**Change in volume per atom, maximum gap near the Fermi level and distance to the site's neighbours for point defects in crystals that contain lithium**

Calculated values of change in volume per atom, maximum gap near the Fermi level and distance to the site's neighbours follow for 9 point defects in crystals that contain lithium. Method: PBE. Program: GPAW.

\begin{tabular}{lrrrrr}
\hline
crystal & crystal structure & defect & change in volume (\%) & max. gap near the Fermi level (eV) & mean distance to neighbours (Å) \\
\hline
Na2LiAlH6 & Fm-3m & Pb-doped, cell of 40 atoms & 13.6 & 1.5 & 2.1503 \\
Li4SeS & R-3m & 25\% As & 2.6 & 1.9 & 2.6071 \\
LiYS2 & R-3m & 25\% Ti & -5.0 & 1.2 & 2.5652 \\
RbLi2H3 & P-3m1 & Mg-doped, cell of 24 atoms & 0.3 & 2.5 & 2.0762 \\
Li4Zn4As3P & P-43m & C-doped, cell of 48 atoms & -2.4 & 0.7 & 2.2709 \\
LiI & wurtzite & Cl-doped, cell of 36 atoms & -2.4 & 4.3 & 2.4621 \\
LiP5 & Pna2\_1 & Si-doped, cell of 24 atoms & 0.6 & 0.2 & 2.3220 \\
LiBeAs & P4/nmm & Ge-doped, cell of 24 atoms & -0.2 & 0.7 & 2.3560 \\
Li2Se & antifluorite & 6.25\% Zn, +0.5\% biaxial strain in the (110) plane & 1.0 & 2.1 & 2.6530 \\
\hline
\end{tabular}

The smallest change in volume per atom is that of LiYS2 with 25% Ti, -5.0 %. The largest is that of Pb-doped Na2LiAlH6, 13.6 %. There is no clear relation between the maximum gap near the Fermi level and the change in volume per atom in this table.